## Calculated formation energy and density of states near the Fermi level across crystals that contain nickel

For 9 crystals that contain nickel, the formation energy and density of states near the Fermi level listed here were calculated with r2SCAN+rVV10, using the unnamed code. The mean atomic mass in the table is not a result of the calculations but follows from the formula.

```
crystal      structure  formation energy (eV/atom)  mean atomic mass (u)  DOS within 0.2 eV of the Fermi level (states/eV per atom)
Ta6AlNi           Pm-3                     -0.0816                 146.4                                                        1.3
In3NiAg           P3m1                     -0.0940                 102.2                                                        0.2
In3NiPd           P3m1                     -0.3774                 101.9                                                        0.3
NiSb2             Pnnm                     -0.2076                 100.7                                                        0.4
AlNi2AgTe4       I-42m                     -0.1488                  95.3                                                        0.6
NiPdSn          I4/mmm                     -0.2559                  94.6                                                        0.6
HfNi5            F-43m                     -0.3073                  78.7                                                        1.0
Ti2CoNi2Si4       P3m1                     -0.6177                  42.7                                                        0.3
NiSi2         fluorite                     -0.3655                  38.3                                                        0.3
```

Crystals with a higher formation energy mostly have a higher mean atomic mass as well. One exception is NiPdSn: its formation energy is higher than that of In3NiPd (-0.2559 eV/atom against -0.3774 eV/atom), yet its mean atomic mass, 94.6 u, is lower than that of In3NiPd, 101.9 u. Between Ti2CoNi2Si4 and Ta6AlNi lies the full spread in formation energy, from -0.6177 eV/atom to -0.0816 eV/atom.